Results for sheets that contain sulfur: ionisation energy, electron affinity and minimum direct gap

Collected below are the ionisation energy, electron affinity and minimum direct gap of 9 sheets that contain sulfur, obtained from PBE0@PBE calculations carried out with GPAW. Before these calculations, all structures were relaxed with PBE+D3(BJ).

| crystal | form | ionisation energy (eV) | electron affinity (eV) | minimum direct gap (eV) |
|---|---|---|---|---|
| Sn2SeS3 | 3 layers | 7.29 | 4.706 | 2.6 |
| HfS2 | 2 layers | 7.22 | 4.509 | 3.7 |
| PtSnS4 | 2 layers | 7.04 | 4.349 | 2.9 |
| InS | turned 180°, S over a hollow | 6.86 | 4.156 | 2.7 |
| ZrHfSeS3 | 2 layers | 6.83 | 4.548 | 2.3 |
| P2S3 | 2 layers | 6.44 | 2.825 | 3.7 |
| W2SeS3 | 2 layers | 6.07 | 3.526 | 2.8 |
| Bi2Te2S | 2 layers | 5.53 | 4.190 | 1.4 |
| SbAsTe2S | 3 layers | 5.01 | 3.826 | 1.2 |

Crystals with a larger electron affinity tend to have a higher ionisation energy as well. The tendency is not without exceptions. Thus ZrHfSeS3 has a larger electron affinity than PtSnS4 (4.548 eV against 4.349 eV), yet its ionisation energy is lower: 6.83 eV compared with 7.04 eV. Within this set, Sn2SeS3 shows the highest ionisation energy and SbAsTe2S the lowest.